Each row of the table belongs to one of 10 copper interstitials and gives defect formation energy and maximum shift of a host atom, calculated with PBE in the unnamed plane-wave code.

```
crystal     crystal structure                             defect  defect formation energy (eV)  max. shift of a host atom (Å)
Ga3InSb3As               Amm2  Cu interstitial, cell of 33 atoms                         1.070                          0.195
In2Ge2O7                Fd-3m  Cu interstitial, cell of 45 atoms                         3.758                          0.340
Ge5Sn3                   Amm2  Cu interstitial, cell of 33 atoms                         1.203                          0.112
Nb2AsP                   Imm2  Cu interstitial, cell of 37 atoms                         1.722                          0.250
CaCu5                  P6/mmm  Cu interstitial, cell of 37 atoms                         1.127                          0.586
TaAgS3                   Cmcm  Cu interstitial, cell of 31 atoms                         0.918                          0.181
AlCuSnO4                 Imma  Cu interstitial, cell of 29 atoms                         2.122                          0.505
InCuSe2                 I-42d  Cu interstitial, cell of 33 atoms                         1.628                          0.235
InAgSe2                 I-42d  Cu interstitial, cell of 33 atoms                         1.330                          0.211
Al3BN4                 Cmc2_1  Cu interstitial, cell of 33 atoms                         6.263                          0.867
```

Crystals with a larger maximum shift of a host atom mostly have a higher defect formation energy as well, though not without exceptions. The Cu interstitial in CaCu5 runs against this: its maximum shift of a host atom is larger than that of the Cu interstitial in Nb2AsP (0.586 Å against 0.250 Å), yet its defect formation energy, 1.127 eV, is lower than the 1.722 eV of the Cu interstitial in Nb2AsP. The maximum shift of a host atom is largest for the Cu interstitial in Al3BN4 (0.867 Å) and smallest for the Cu interstitial in Ge5Sn3 (0.112 Å).

Neutral defects only: the energies assume that atoms are exchanged with the pure elements.